The change in volume per atom and distance to the site's neighbours of point defects in crystals that contain aluminium

The 19 point defects in crystals that contain aluminium in the table below were calculated with PET-OMat-S in UPET, and for each we give the change in volume per atom and distance to the site's neighbours.

| crystal | crystal structure | defect | change in volume (%) | mean distance to neighbours (Å) |
|---|---|---|---|---|
| Al3Ga3P2N4 | Cm | 25% C | -4.96 | 1.9701 |
| Al6CoRh3Ru2 | Pmmm | 8.33% Fe | -0.40 | 2.5573 |
| HfAl3 | I4/mmm | Ga-doped, cell of 32 atoms | 0.02 | 2.9013 |
| Al5GaAs6 | Pmm2 | Se-doped, cell of 48 atoms | 0.21 | 2.5889 |
| Al3Sb2As | P3m1 | Ge-doped, cell of 24 atoms | 0.25 | 2.6492 |
| Al2Ga4P3N3 | Cm | 11.1% C | 0.26 | 2.0451 |
| Al7As5P2 | R3m | Ge-doped, cell of 42 atoms | 0.31 | 2.4557 |
| Al5SbAs4 | R3m | Ge-doped, cell of 40 atoms | 0.33 | 2.5959 |
| AlRu | CsCl type | 3.7% As | 0.56 | 2.7390 |
| GaAlSb2 | Cm | Cd-doped, −1.5% biaxial strain in the (11-20) plane, cell of 32 atoms | 0.57 | 2.7795 |
| InAlSb2 | R3m | 14.3% Cd, −1% biaxial strain in the (0001) plane | 0.59 | 2.8136 |
| AlGa2InS6 | R3 | Ge-doped, cell of 30 atoms | 0.70 | 2.5704 |
| Ta3AlC2 | P6_3/mmc | 16.7% Cd | 1.01 | 3.0394 |
| SrAl4 | I4/mmm | In-doped, cell of 25 atoms | 1.55 | 2.7789 |
| AlInO3 | R32 | 25% Sn | 1.64 | 2.2243 |
| ScAlGa2O6 | R3 | Sn-doped, cell of 40 atoms | 1.66 | 2.0915 |
| VMn2Al | Heusler | In-doped, cell of 32 atoms | 1.86 | 2.5966 |
| AlMoSi | P3_212 | In-doped, cell of 27 atoms | 1.96 | 2.7669 |
| ScAlGa2N4 | P-42m | Cd-doped, cell of 32 atoms | 2.98 | 2.2657 |

Comparing the change in volume per atom with the distance to the site's neighbours, no clear trend emerges across these crystals. The mean change in volume per atom is -1.46 % among the 3 entries that contain phosphorus and 0.97 % among those that do not. Cd-doped ScAlGa2N4 has the largest change in volume per atom in the table, at 2.98 %, and Al3Ga3P2N4 with 25% C has the smallest change in volume per atom, at -4.96 %.